# The band gaps of crystals that contain sulfur

The following data cover 10 crystals that contain sulfur. Their band gaps were calculated with HSE06, using VASP. All crystal structures were relaxed beforehand with PBE. Unlike the other values, the mean atomic mass is fixed by the formula and was not calculated.

```
crystal     structure  band gap (eV)  mean atomic mass (u)
Pb5Se4S          Immm          0.899                 138.4
PbS            P6_3mc          0.940                 119.6
HoS         rock salt          0.000                  98.5
Cd3HgSe2S2       P3m1          0.938                  95.0
Ge5Te4S        I4/mmm          0.283                  90.6
SrCuBiS3         Cmcm          2.330                  76.1
ZnBe3Te2S2        R3m          2.496                  51.5
AlGaS3            R3c          2.430                  38.6
LiAlS2            R3m          2.556                  24.5
NaLiS2       P6_3/mmc          2.021                  23.5
```

There is a general tendency for a higher mean atomic mass to be accompanied by a smaller band gap. PbS is an exception: its mean atomic mass is higher than that of Ge5Te4S (119.6 u against 90.6 u), yet its band gap is larger (0.940 eV against 0.283 eV). The largest band gap in the table belongs to LiAlS2, at 2.556 eV, and the smallest to HoS, at 0.000 eV.